Calculated formation energy, density, density of states near the Fermi level and mean nearest-neighbour distance of crystals that contain germanium

This table gives calculated formation energy, density, density of states near the Fermi level and mean nearest-neighbour distance for 8 crystals that contain germanium. The calculations used PBE and were run in VASP.

```
crystal,structure,formation energy (eV/atom),density (g/cm³),DOS within 0.2 eV of the Fermi level (states/eV per atom),mean nearest-neighbour distance (Å)
Ba2Ge2SO5,Pmm2,-1.7435,5.48,0.166,2.071
CuGeO2,Cmc2_1,-0.7810,5.68,0.318,1.939
Co3NiSi3Ge,R3,-0.4591,7.15,0.406,2.335
HfTiGe2,Amm2,-0.4533,8.75,0.461,2.662
AuHg2PtGe2,R-3m,-0.0360,11.67,0.433,2.730
ZrSi2Ge3,I-4m2,0.2342,4.15,0.420,2.474
Al3GeB5,Amm2,0.2624,3.64,0.194,1.976
MnNiGeSn,F-43m,0.2815,7.48,0.873,2.801
```

The largest mean nearest-neighbour distance belongs to MnNiGeSn (2.801 Å), the smallest mean nearest-neighbour distance to CuGeO2 (1.939 Å). On the whole, the density of states near the Fermi level and the mean nearest-neighbour distance rise together, though not in every case. CuGeO2 and Ba2Ge2SO5 are an exception. CuGeO2 has a higher density of states near the Fermi level than Ba2Ge2SO5 (0.318 states/eV per atom and 0.166 states/eV per atom), but a smaller mean nearest-neighbour distance (1.939 Å and 2.071 Å).